# Table of films with (001) faces that contain germanium with ionisation energy, minimum direct gap and electron affinity

What follows is a table of 6 films with (001) faces that contain germanium. The ionisation energy, minimum direct gap and electron affinity in it were calculated at the LDA level with VASP 6.6.1. The crystal structures were relaxed beforehand with PBE, not with the method used for these values.

```
crystal,crystal structure,film,ionisation energy (eV),minimum direct gap (eV),electron affinity (eV)
Ge(001),diamond,"10.1 Å, H-capped",4.92,0.73,4.19
SiGe2Sn(001),C2/m,"14.2 Å, H-capped",4.60,0.51,4.25
Ge5Sn(001),C2/m,"10.7 Å, H-capped",4.69,0.41,4.29
ZrGeO4(001),I4_1/a,10.7 Å,7.84,3.57,4.31
MgGeO3(001),C2/m,5.9 Å,7.10,2.41,4.87
SiGeO4(001),P2_1,21.4 Å,8.35,2.42,5.94
```

Ionisation energy and minimum direct gap broadly move in the same direction in this set: a higher ionisation energy tends to come with a larger minimum direct gap. Ge5Sn(001) and SiGe2Sn(001) go against the trend. The ionisation energy is higher for Ge5Sn(001) (4.69 eV versus 4.60 eV), but the minimum direct gap of Ge5Sn(001) (0.41 eV) is smaller than that of SiGe2Sn(001) (0.51 eV). The mean minimum direct gap is 2.80 eV for the 3 crystals that contain oxygen and 0.55 eV for all the others. Of all the entries, Ge5Sn(001) has the smallest minimum direct gap (0.41 eV), while ZrGeO4(001) has the largest (3.57 eV).